### Calculated density, band gap and mean nearest-neighbour distance of crystals that contain sulfur

For 17 crystals that contain sulfur, the density, band gap and mean nearest-neighbour distance given here were calculated with revTPSS, using VASP. The mean atomic mass is included for comparison. It follows from the formula and was not calculated.

| crystal | structure | mean atomic mass (u) | density (g/cm³) | band gap (eV) | mean nearest-neighbour distance (Å) |
|---|---|---|---|---|---|
| Mg2TeS | P4/mmm | 52 | 3.89 | 1.188 | 2.80 |
| TiPbSO2 | Amm2 | 64 | 6.81 | 0.826 | 2.16 |
| Y2PS | P4/mmm | 60 | 4.60 | 0.000 | 2.79 |
| KTaS3 | cubic perovskite | 63 | 4.61 | 0.000 | 2.62 |
| SnPbSeS | P3m1 | 109 | 6.61 | 0.000 | 2.89 |
| Cd2SeS | R-3m | 84 | 6.46 | 0.000 | 2.77 |
| HfS | WC type | 105 | 10.39 | 0.000 | 2.59 |
| Sn2TeS | P4/mmm | 99 | 5.83 | 0.000 | 3.04 |
| Cd2SeS | P3m1 | 84 | 5.08 | 0.910 | 2.59 |
| CoS | NiAs type | 45 | 6.23 | 0.000 | 2.30 |
| PtGeTeS | R3m | 107 | 8.97 | 0.000 | 2.63 |
| LiSbS2 | P4/mmm | 48 | 4.05 | 0.000 | 2.63 |
| CsLuS2 | R-3m | 93 | 6.05 | 1.817 | 2.83 |
| BeS | zinc blende | 21 | 2.35 | 3.177 | 2.11 |
| YbS | rock salt | 103 | 7.68 | 2.119 | 2.81 |
| LiScTeS | Pmm2 | 53 | 3.93 | 0.000 | 2.52 |
| WS2 | I-42d | 83 | 6.42 | 0.000 | 2.27 |

The density is highest for HfS and lowest for BeS, with values of 10.39 g/cm³ and 2.35 g/cm³. Crystals with a higher density mostly also have a higher mean atomic mass.

TiPbSO2 goes against this trend. Its density is higher than that of Sn2TeS, 6.81 g/cm³ against 5.83 g/cm³. Yet its mean atomic mass is lower, 64 u against 99 u. That Sn2TeS is less dense than TiPbSO2 while having heavier atoms is explained by the volume per atom, which is 28.3 Å³ for Sn2TeS and 15.6 Å³ for TiPbSO2. Density follows directly from mass divided by volume per atom.